Here we collect the shear modulus, minimum optical phonon frequency, elastic constant C11 and elastic constant C44 of 13 crystals of space group P4/mmm that contain sulfur. The values come from calculations with PBE, run in VASP.

\begin{tabular}{lrrrr}
\hline
crystal & shear modulus (GPa) & min. optical phonon at Γ (cm⁻¹) & C11 (GPa) & C44 (GPa) \\
\hline
CaTiSO2 & 72 & -265.72 & 307.61 & 43 \\
TiPbSO2 & 64 & -338.00 & 266.78 & 37 \\
YPbPS & 41 & 60.94 & 130.27 & 26 \\
Ge2SeS & 46 & -133.78 & 119.36 & 32 \\
MgSnS2 & 34 & 63.05 & 103.71 & 25 \\
CaPbS2 & 32 & 69.16 & 97.58 & 22 \\
GeSnSeS & 32 & -163.51 & 93.13 & 21 \\
GaInS2 & 24 & 55.63 & 92.84 & 23 \\
CdSnSeS & 27 & -35.69 & 85.77 & 21 \\
Sn2TeS & 27 & -116.55 & 80.96 & 15 \\
Pb2TeS & 26 & -84.80 & 77.60 & 15 \\
SnPbTeS & 26 & -128.07 & 77.21 & 16 \\
SrLi4S2Br2 & 14 & 33.25 & 54.66 & 9 \\
\hline
\end{tabular}

In this table, the elastic constant C11 of CaTiSO2 is the highest, at 307.61 GPa. That of SrLi4S2Br2 is the lowest, at 54.66 GPa. The elastic constant C44 tends to follow the elastic constant C11. When the elastic constant C11 is higher, the elastic constant C44 is mostly higher. An exception is Sn2TeS. Its elastic constant C11 of 80.96 GPa is higher than the 77.21 GPa of SnPbTeS. Its elastic constant C44 of 15 GPa is lower than the 16 GPa of SnPbTeS. Imaginary phonon frequencies appear in the table with a minus sign. Their presence means this form of the structure is not stable.